## Ionisation energy, minimum direct gap and electron affinity of films with (010) faces: calculated values

The table lists 9 films with (010) faces together with their ionisation energy, minimum direct gap and electron affinity. All values were calculated with r2SCAN+D3(BJ) in the unnamed code. Before these calculations, all structures had been relaxed with PBEsol.

```
crystal             crystal structure    film  ionisation energy (eV)  minimum direct gap (eV)  electron affinity (eV)
GeSn2N4(010)                   P2_1/m   8.3 Å                    5.89                     0.40                    5.48
AlGa2In3As3P3(010)                 Cm   6.1 Å                    5.44                     0.74                    4.77
CdSbS2Br(010)                    C2/m   5.9 Å                    5.99                     1.33                    4.67
GaInN2(010)                        Cm   6.7 Å                    5.67                     1.22                    4.48
AlGaIn2As3P(010)                   Cm  10.3 Å                    5.34                     1.48                    4.17
MgZnCdO3(010)                      Cm   6.6 Å                    5.89                     1.95                    4.02
CaZrS3(010)                      Pnma   3.7 Å                    6.45                     2.58                    3.93
Sc3AlN4(010)                     C2/m   7.7 Å                    3.54                     0.89                    2.65
RbTlTe(010)                      Pnma   5.1 Å                    2.92                     1.79                    1.13
```

The electron affinity and the minimum direct gap are roughly opposed here. A larger electron affinity generally comes with a smaller minimum direct gap. An example against the trend is AlGaIn2As3P(010) compared with Sc3AlN4(010). With 4.17 eV against 2.65 eV, AlGaIn2As3P(010) has the larger electron affinity. Its minimum direct gap, however, is larger: 1.48 eV against 0.89 eV. The minimum direct gap ranges from 0.40 eV for GeSn2N4(010) to 2.58 eV for CaZrS3(010). So CaZrS3(010) has the largest value, and GeSn2N4(010) has the smallest.